### Calculated formation energy and band gap of crystals that contain zinc

For 19 crystals that contain zinc, the table gives the formation energy and band gap obtained from r2SCAN calculations in GPAW. The mean atomic mass is not a calculated result but follows from the formula.

| crystal | structure | mean atomic mass (u) | formation energy (eV/atom) | band gap (eV) |
|---|---|---|---|---|
| ScZn4AlO7 | P6_3/mmc | 34.3 | -2.36 | 2.41 |
| ZnCu2GeS4 | Ama2 | 49.2 | -0.48 | 0.00 |
| Ti3ZnCdO8 | R3m | 34.6 | -2.63 | 2.46 |
| ZnAl4CdSe8 | C2 | 65.5 | -0.98 | 2.73 |
| YZn2InSi2N6 | P1 | 39.6 | -0.90 | 2.30 |
| Cs4ZnHgCl8 | Pm | 77.2 | -1.83 | 3.62 |
| Zn3Pb3Te5S | P3m1 | 124.0 | -0.42 | 0.93 |
| Zn2SiSnAs4 | Ama2 | 72.2 | -0.22 | 0.00 |
| ZnSiCl6 | P3 | 38.3 | -1.10 | 2.22 |
| Zn4TeSe2S | P-42m | 72.4 | -0.79 | 1.59 |
| Mg3ZnCl8 | P1 | 35.2 | -1.89 | 5.61 |
| Zn2HgS3 | P3m1 | 71.3 | -0.72 | 0.80 |
| Cu2ZnSnS4 | Aem2 | 54.9 | -0.51 | 0.00 |
| ZnCu3SiSn3P8 | C2 | 55.5 | -0.12 | 0.00 |
| ZnPbSeS | P3m1 | 95.9 | -0.65 | 0.78 |
| ZnGa2Te4 | I-4 | 102.2 | -0.48 | 1.49 |
| Zn3As2 | P4_2/nmc | 69.2 | -0.22 | 0.23 |
| Zn3Pb3Te5Se | P3m1 | 127.9 | -0.43 | 0.16 |
| Ba2ZnGeO5 | Pmm2 | 54.7 | -2.14 | 0.00 |

Taken over the whole table, a lower formation energy is mostly found together with a larger band gap. With a band gap of 1.49 eV, ZnGa2Te4 exceeds Ba2ZnGeO5 (0.00 eV) in this respect, yet the formation energy of ZnGa2Te4, -0.48 eV/atom, is higher than that of Ba2ZnGeO5, -2.14 eV/atom. Also at odds with the tendency are Zn3Pb3Te5S and Cu2ZnSnS4. With 0.93 eV against 0.00 eV, Zn3Pb3Te5S has the larger band gap, while its formation energy is higher (-0.42 eV/atom compared with -0.51 eV/atom for Cu2ZnSnS4). At -0.12 eV/atom, the formation energy of ZnCu3SiSn3P8 is the highest in the set. That of Ti3ZnCdO8, -2.63 eV/atom, is the lowest. On average, the formation energy is -2.38 eV/atom for the 3 crystals that contain oxygen and -0.73 eV/atom for the rest.